### Density of states near the Fermi level and c-axis Drude plasma energy for crystals of space group P-3m1

VASP was used with PBE to calculate the density of states near the Fermi level and c-axis Drude plasma energy of the 11 crystals of space group P-3m1 tabulated below.

| crystal | DOS within 0.2 eV of the Fermi level (states/eV per atom) | c-axis Drude plasma energy (eV) |
|---|---|---|
| Cu2Pt3 | 1.34 | 5.6 |
| CoCu | 0.55 | 5.8 |
| Ni2Ge3 | 0.55 | 6.6 |
| Ru2Ge3 | 0.53 | 2.6 |
| In3Ni2 | 0.35 | 4.2 |
| HfNbC2 | 0.34 | 3.9 |
| In3Pd2 | 0.32 | 4.6 |
| TiTa2C3 | 0.31 | 6.6 |
| HfTaC2 | 0.29 | 4.8 |
| In3Pt2 | 0.25 | 4.1 |
| Al3Pd2 | 0.24 | 5.0 |

Within this table, c-axis Drude plasma energy and density of states near the Fermi level show no clear relationship. The entries In3Ni2 4.2 eV, In3Pd2 4.6 eV, In3Pt2 4.1 eV differ in a single element, taken from successive rows of one group. The c-axis Drude plasma energy does not change in one direction throughout.